**Computed transverse speed of sound, mean nearest-neighbour distance and bulk modulus across crystals of three elements**

The table lists transverse speed of sound, mean nearest-neighbour distance and bulk modulus for 12 crystals of three elements, all calculated with r2SCAN+rVV10 in the unnamed plane-wave code.

```
crystal   structure  transverse speed of sound (km/s)  mean nearest-neighbour distance (Å)  bulk modulus (GPa)
ZrSi3O8        Cmmm                             5.910                                 1.81               278.8
MgSiO3          R3c                             6.283                                 1.80               248.1
Sc3AlN4        Pmmm                             6.324                                 2.16               225.5
Lu2Hf2O7      Fd-3m                             3.251                                 2.11               191.4
W2MoO9         Cmmm                             4.587                                 1.90               189.4
WMo2O9         Cmmm                             4.878                                 1.89               183.5
Be3HgO4       I-42m                             3.449                                 1.75               183.2
ZrNiF6        Fm-3m                             3.390                                 1.98                96.6
ZrZnF6        Fm-3m                             3.123                                 2.01                92.7
Ca4P2O       I4/mmm                             4.337                                 2.52                68.5
MgSiAs2       I-42d                             2.957                                 2.42                67.1
Ca4As2O      I4/mmm                             3.685                                 2.56                64.1
```

Of all entries, ZrSi3O8 shows the highest bulk modulus (278.8 GPa) and Ca4As2O the lowest (64.1 GPa). On the whole, crystals with a higher transverse speed of sound also have a higher bulk modulus, though not without exception.

The trend fails for Ca4P2O and Lu2Hf2O7. Although the transverse speed of sound of Ca4P2O is higher (4.337 km/s, against 3.251 km/s), its bulk modulus is lower, at 68.5 GPa against 191.4 GPa. Ca4As2O and ZrZnF6 likewise break the pattern. Although the transverse speed of sound of Ca4As2O is higher (3.685 km/s against 3.123 km/s), its bulk modulus is lower (64.1 GPa against 92.7 GPa).